## Point defects in crystals that contain sulfur: defect formation energy and outward shift of the neighbours

Each of the 10 point defects in crystals that contain sulfur in the table was calculated with SevenNet-l3i5+D3(BJ) using SevenNet, and the columns give their defect formation energy and outward shift of the neighbours.

| crystal | crystal structure | defect | defect formation energy (eV) | mean outward shift of neighbours (Å) |
|---|---|---|---|---|
| Hf2TiS6 | P-3m1 | S vacancy (site 2 of 3), cell of 35 atoms | 2.4 | 0.25 |
| Cd3SeS2 | P3m1 | Cd-on-Se antisite, cell of 24 atoms | 2.9 | 0.14 |
| ZrSnS4 | P-3m1 | S vacancy (next to 3 Zr), cell of 23 atoms | 3.3 | 0.13 |
| HfSnS4 | P-3m1 | Sn-on-Hf antisite, cell of 24 atoms | 3.7 | 0.05 |
| ZrSeS | P3m1 | S-on-Se antisite, cell of 27 atoms | -0.4 | -0.03 |
| GeSeS | I2_12_12_1 | Ge-on-S antisite, cell of 36 atoms | 0.8 | -0.09 |
| GaS | P6_3/mmc | Ga vacancy, cell of 31 atoms | 2.9 | -0.11 |
| Al4TeSeS2 | P3m1 | Al vacancy (site 4 of 4), cell of 31 atoms | 0.4 | -0.15 |
| Mg3Zn4SeS6 | Cm | Zn vacancy (site 1 of 4), cell of 27 atoms | 4.1 | -0.16 |
| Zn6Te3Se2S | Pm | Zn vacancy (site 3 of 6), cell of 23 atoms | 1.7 | -0.30 |

The outward shift of the neighbours ranges from -0.30 Å for the Zn vacancy in Zn6Te3Se2S to 0.25 Å for the S vacancy in Hf2TiS6. No clear trend links the outward shift of the neighbours to the defect formation energy among the entries listed. Taking the 6 crystals that contain selenium as one group and the rest as another, the mean outward shift of the neighbours comes to -0.10 Å and 0.08 Å.